VASP was used to compute the density of states near the Fermi level, shear modulus and longitudinal speed of sound of 10 crystals of two elements with PBE. The table collects the results.

| crystal | structure | DOS within 0.2 eV of the Fermi level (states/eV per atom) | shear modulus (GPa) | longitudinal speed of sound (km/s) |
|---|---|---|---|---|
| Ag2F | CdI2 type | 0.13 | 18 | 3.5 |
| GeSn | P3m1 | 0.13 | 24 | 3.8 |
| GaPt3 | Cu3Au type | 0.68 | 80 | 4.3 |
| ZrZn3 | Fm-3m | 0.33 | 29 | 4.3 |
| YAs | rock salt | 0.11 | 51 | 5.1 |
| NbW2 | Fmmm | 0.46 | 110 | 5.1 |
| ReMo | CsCl type | 0.99 | 123 | 5.6 |
| IrRu | P4/mmm | 0.94 | 225 | 6.1 |
| TiMo3 | Cmmm | 0.90 | 88 | 6.1 |
| ZrB | rock salt | 0.59 | 83 | 6.9 |

There is a clear trend. A higher density of states near the Fermi level tends to come with a higher shear modulus. A few crystals may break it. The tendency does not hold for GaPt3 and NbW2. With 0.68 states/eV per atom against 0.46 states/eV per atom, GaPt3 has the higher density of states near the Fermi level, but with 80 GPa against 110 GPa, its shear modulus is lower. IrRu has the highest shear modulus in the table, at 225 GPa. Ag2F has the lowest, at 18 GPa.